We calculated the shear modulus, longitudinal speed of sound, transverse speed of sound and density of 6 crystals that contain rhodium with MACE-MPA-0. The calculations were run in MACE 0.3.16. The results are in the table.

```
crystal,structure,shear modulus (GPa),longitudinal speed of sound (km/s),transverse speed of sound (km/s),density (g/cm³)
PtRhSi,half-Heusler,77.5,5.067,2.5,11.97
Al4Rh3,Cm,48.9,5.037,2.7,6.57
RhIr3Sb4Se4,R3,74.1,4.845,2.7,10.07
Al3Rh,Cu3Au type,48.9,6.319,3.0,5.31
CoRh,WC type,116.6,6.053,3.3,10.42
Al2RhIr,P4/mmm,108.1,5.922,3.2,10.68
```

In most cases, a higher density goes with a higher shear modulus. There may be exceptions. Compare PtRhSi with CoRh. The density is higher for PtRhSi (11.97 g/cm³) than for CoRh (10.42 g/cm³). But the shear modulus of PtRhSi (77.5 GPa) is lower than that of CoRh (116.6 GPa).